### Calculated density and bulk modulus of crystals of four elements

8 crystals of four elements listed. Their density and bulk modulus were calculated with PET-OMAD-S, run in UPET.

```
crystal     structure  density (g/cm³)  bulk modulus (GPa)
CdCu2SnSe4       Aem2             5.79                56.7
Li2WSnO6         P4/m             6.09               143.9
CaMgCdSb2        P3m1             5.04                42.3
MgZrGaRu        F-43m             7.18               124.8
SrMg2InGe        I4mm             4.31                41.3
ZrNbWC3          P3m1             9.96               282.3
Sc2AlGaN4        P2/m             5.03               225.0
Sr2CuCBr       P4/mmm             4.94                51.3
```

Largest value of density is for ZrNbWC3 (9.96 g/cm³). Smallest is for SrMg2InGe (4.31 g/cm³). Crystals with a higher density mostly have a higher bulk modulus too. Not without exceptions. Not all pairs follow. For CdCu2SnSe4, density is 5.79 g/cm³ and bulk modulus is 56.7 GPa. For Sc2AlGaN4, density is 5.03 g/cm³ and bulk modulus is 225.0 GPa. So the higher density comes with the lower bulk modulus here.